The following table gives calculated values of the mean nearest-neighbour distance and maximum zone-centre phonon frequency without LO shift for 7 crystals of two elements. All calculations were carried out with WC in GPAW.

| crystal | mean nearest-neighbour distance (Å) | max. phonon at Γ, no LO shift (cm⁻¹) |
|---|---|---|
| NaH (rock salt) | 2.4009 | 521 |
| CdO (wurtzite) | 2.1812 | 435 |
| AlP (zinc blende) | 2.3700 | 435 |
| SiSn (zinc blende) | 2.5958 | 344 |
| CrSi2 (fluorite) | 2.4294 | 321 |
| ZrZn3 (Cu3Au type) | 2.8336 | 222 |
| CdAg (CsCl type) | 2.8651 | 138 |

Among the crystals of the table, CdAg had the largest mean nearest-neighbour distance, at 2.8651 Å, and CdO the smallest, at 2.1812 Å. As a tendency, the maximum zone-centre phonon frequency without LO shift decreased across the table as the mean nearest-neighbour distance increased. One exception was NaH: its mean nearest-neighbour distance was larger than that of CdO (2.4009 Å against 2.1812 Å), yet its maximum zone-centre phonon frequency without LO shift, 521 cm⁻¹, was higher than the 435 cm⁻¹ of CdO.